## Calculated volume per atom and density across crystals of space group Pmm2

For 12 crystals of space group Pmm2, the table reports volume per atom and density. All entries come from r2SCAN calculations run in GPAW.

```
crystal	volume per atom (Å³)	density (g/cm³)
HgSnTeSe	28.988	7.53
MgCd2HgSe4	28.349	5.61
AlIn5As6	27.338	5.32
SnPb3S4	26.434	6.82
Al2Ga2SbAs3	24.363	4.60
ZrHfTeO3	18.301	6.73
GeSn6C5	17.675	6.62
TiMo	16.022	7.45
HfTiW2Si4	15.591	9.40
NiCuAgSn	15.083	9.60
PtIrWMo	15.021	18.44
InCu6Bi	14.948	9.79
```

PtIrWMo has the highest density in the table, at 18.44 g/cm³, and Al2Ga2SbAs3 the lowest, at 4.60 g/cm³. As a rule, though not always, the entries with a higher density show a smaller volume per atom. Consider HgSnTeSe and Al2Ga2SbAs3. Although the density of HgSnTeSe is higher (7.53 g/cm³ against 4.60 g/cm³), its volume per atom is larger: 28.988 Å³ against 24.363 Å³. HgSnTeSe is the denser of the two even though its volume per atom is larger. The reason is atomic mass: its atoms average 131.47 u, against 67.49 u for Al2Ga2SbAs3. Density is mean atomic mass over volume per atom, so the heavier atoms outweigh the extra room.